### Computed volume per atom, degree of spin polarisation near the Fermi level and density for crystals that contain copper

The table below collects the volume per atom, degree of spin polarisation near the Fermi level and density for 15 crystals that contain copper, computed with PBEsol in Quantum ESPRESSO. One column doesn't come from the calculations at all. The mean atomic mass follows directly from each formula.

<table>
<tr><th>crystal</th><th>structure</th><th>volume per atom (Å³)</th><th>mean atomic mass (u)</th><th>degree of spin polarisation (%)</th><th>density (g/cm³)</th></tr>
<tr><td>CoCu2PbSe4</td><td>I-42m</td><td>22.4</td><td>89</td><td>14.0</td><td>6.6</td></tr>
<tr><td>TiNiCuW</td><td>F-43m</td><td>13.3</td><td>88</td><td>4.9</td><td>11.0</td></tr>
<tr><td>Mn2NiCuSb2</td><td>R3m</td><td>17.2</td><td>79</td><td>1.1</td><td>7.7</td></tr>
<tr><td>Mn3Cu3Sb2P</td><td>P3m1</td><td>16.6</td><td>70</td><td>25.3</td><td>7.0</td></tr>
<tr><td>TiNbCu4</td><td>F-43m</td><td>13.2</td><td>66</td><td>7.4</td><td>8.3</td></tr>
<tr><td>AlCuRu</td><td>Imma</td><td>12.7</td><td>64</td><td>15.5</td><td>8.4</td></tr>
<tr><td>CoCu</td><td>Cmmm</td><td>10.9</td><td>61</td><td>66.9</td><td>9.3</td></tr>
<tr><td>CoCu</td><td>WC type</td><td>10.9</td><td>61</td><td>68.2</td><td>9.3</td></tr>
<tr><td>NiCu</td><td>WC type</td><td>10.8</td><td>61</td><td>24.7</td><td>9.4</td></tr>
<tr><td>FeCu</td><td>WC type</td><td>11.2</td><td>60</td><td>35.7</td><td>8.9</td></tr>
<tr><td>AlCoCu</td><td>half-Heusler</td><td>13.6</td><td>50</td><td>38.8</td><td>6.1</td></tr>
<tr><td>Cs2CuF6</td><td>Fm-3m</td><td>19.2</td><td>49</td><td>99.9</td><td>4.3</td></tr>
<tr><td>La2VCuO6</td><td>P4/mmm</td><td>11.5</td><td>49</td><td>53.9</td><td>7.0</td></tr>
<tr><td>GaInCuO4</td><td>R3m</td><td>11.5</td><td>45</td><td>89.2</td><td>6.4</td></tr>
<tr><td>K2MnCuF6</td><td>Fm-3m</td><td>13.5</td><td>31</td><td>100.0</td><td>3.8</td></tr>
</table>

There's a trend here: go to a higher degree of spin polarisation near the Fermi level and the mean atomic mass tends to be lower. One exception is CoCu (WC type) against AlCoCu: CoCu (WC type) has the higher degree of spin polarisation near the Fermi level (68.2 % against 38.8 %), yet its mean atomic mass is higher, 61 u against 50 u. Here's one grouping: 3 crystals that contain nickel, with a mean degree of spin polarisation near the Fermi level of 10.2 %, and the others, with a mean of 51.2 %.